The table below lists the work function and mean nearest-neighbour distance of 8 films that contain silicon, calculated with PBEsol in VASP.

| crystal | crystal structure | film | work function (eV) | mean nearest-neighbour distance (Å) |
|---|---|---|---|---|
| Pt2Si3(0001) | P6_3/mmc | 18.0 Å | 4.331 | 2.4356 |
| CoSi2(110) | fluorite | 7.5 Å | 5.034 | 2.2890 |
| CoSi(001) | P2_13 | 11.0 Å | 4.611 | 2.2917 |
| Hf3TiSi4(100) | – | 14 Å, Ti at the surface | 3.146 | 2.5350 |
| NiSi2(111) | fluorite | 15.6 Å | 4.625 | 2.3170 |
| TiNbSi2(100) | – | 7 Å, Nb at the surface | 3.899 | 2.6118 |
| HfSi(100) | Pnma | 13.6 Å | 2.842 | 2.5457 |
| TaSiC2(11-20) | P6_3mc | 8.0 Å | 4.019 | 1.9044 |

Where a crystal has a larger work function than another, its mean nearest-neighbour distance is in most cases smaller. Exceptions exist, such as NiSi2(111) compared with TaSiC2(11-20). The work function of NiSi2(111) (4.625 eV) is larger than that of TaSiC2(11-20) (4.019 eV), but its mean nearest-neighbour distance (2.3170 Å) is larger than 1.9044 Å.